# The band gap, effective electron mass and effective hole mass of crystals of space group R-3m

Using VASP with PBE, the band gap, effective electron mass and effective hole mass were computed for 12 crystals of space group R-3m. The table below summarises the results.

\begin{tabular}{lrrr}
\hline
crystal & band gap (eV) & electron mass (mₑ) & hole mass (mₑ) \\
\hline
Sc5Al2N7 & 0.3 & 0.3 & 0.4 \\
Y3Ga2N5 & 0.6 & 0.3 & 0.4 \\
Y4GaN5 & 0.6 & 0.3 & 0.5 \\
Ag2ICl & 0.6 & 0.2 & 0.5 \\
LuAgO2 & 0.7 & 0.2 & 1.2 \\
YSc2In2N5 & 1.3 & 0.6 & 0.4 \\
Mg2GaIn3O8 & 1.9 & 0.3 & 1.4 \\
MgZn3Si4N8 & 2.2 & 0.4 & 0.8 \\
Sr4Se3S & 2.2 & 0.4 & 0.5 \\
BaPbI2F2 & 2.3 & 0.8 & 2.6 \\
Zr4HfO10 & 3.3 & 0.9 & 0.7 \\
LiLuO2 & 4.2 & 0.8 & 2.2 \\
\hline
\end{tabular}

Splitting the table gave a mean effective hole mass of 0.5 mₑ for the 5 crystals that contain nitrogen and of 1.3 mₑ for the others. The effective hole mass and the band gap generally rose together: a larger effective hole mass mostly went with a larger band gap. Compared with Sr4Se3S, LuAgO2 had a larger effective hole mass, 1.2 mₑ against 0.5 mₑ, and yet a smaller band gap, 0.7 eV against 2.2 eV, contrary to the tendency.

With PBE, band gaps generally come out smaller than those found by measurement.